The following table contains lattice parameter a and density for 17 crystals with the cubic perovskite structure. The values were calculated with SIESTA at the RPBE level.

| crystal | a (Å) | density (g/cm³) |
|---|---|---|
| LaAlO3 | 3.835 | 6.295 |
| CaRuO3 | 3.959 | 5.060 |
| PbTiO3 | 3.997 | 7.878 |
| KTaO3 | 4.051 | 6.693 |
| BaTiO3 | 4.056 | 5.803 |
| BaMoO3 | 4.093 | 6.809 |
| BaIrO3 | 4.104 | 9.067 |
| CaHfO3 | 4.137 | 6.251 |
| ZrGeO3 | 4.159 | 4.891 |
| BaNbO3 | 4.160 | 6.417 |
| SrHfO3 | 4.175 | 7.169 |
| HfPbO3 | 4.187 | 9.808 |
| ZrSnO3 | 4.200 | 5.780 |
| SrZrO3 | 4.209 | 5.053 |
| PbZrO3 | 4.213 | 7.691 |
| BaZrO3 | 4.261 | 5.936 |
| KCaF3 | 4.551 | 2.399 |

The largest lattice parameter a in the table is found for KCaF3 (4.551 Å), the smallest for LaAlO3 (3.835 Å). Within this set of crystals, the lattice parameter a shows no evident dependence on the density.